Calculated values (r2SCAN, VASP) of the distance to the site's neighbours and change in volume per atom are tabulated for 11 point defects in crystals that contain aluminium.

| crystal | crystal structure | defect | mean distance to neighbours (Å) | change in volume (%) |
|---|---|---|---|---|
| Sc3Al2GaN6 | Cm | 16.7% O | 2.0117 | -2.7 |
| Al5GaSbAs3P2 | Cm | 10% Zn | 2.4963 | -0.7 |
| AlGa3InAs5 | Imm2 | 20% Si | 2.4459 | -0.7 |
| Al3Cu2 | I4/mmm | Si-doped, cell of 25 atoms | 2.7487 | -0.5 |
| Al2In3Sb3As2 | R3m | 16.7% Sn | 2.8166 | -0.4 |
| Al3Ir | P6_3/mmc | 25% Pt | 2.6861 | 0.3 |
| AlGa5As2N4 | P3m1 | O-doped, cell of 36 atoms | 2.1184 | 1.1 |
| TiAl3 | I4/mmm | 4.17% Hg | 2.8186 | 1.1 |
| TaNbAl2O8 | Cm | 6.25% P | 2.3310 | 3.4 |
| NaAlI4 | Pnma | K-doped, cell of 24 atoms | 3.5357 | 3.4 |
| Al2SiO5 | Pnma | Cd-doped, cell of 32 atoms | 2.1668 | 5.4 |

The largest change in volume per atom in the table is found for Cd-doped Al2SiO5 (5.4 %), the smallest for Sc3Al2GaN6 with 16.7% O (-2.7 %). Sorting by the change in volume per atom gives no clear ordering of the distance to the site's neighbours. Averaged over the 4 crystals that contain gallium, the change in volume per atom is -0.8 %. Over the remaining crystals it is 1.8 %.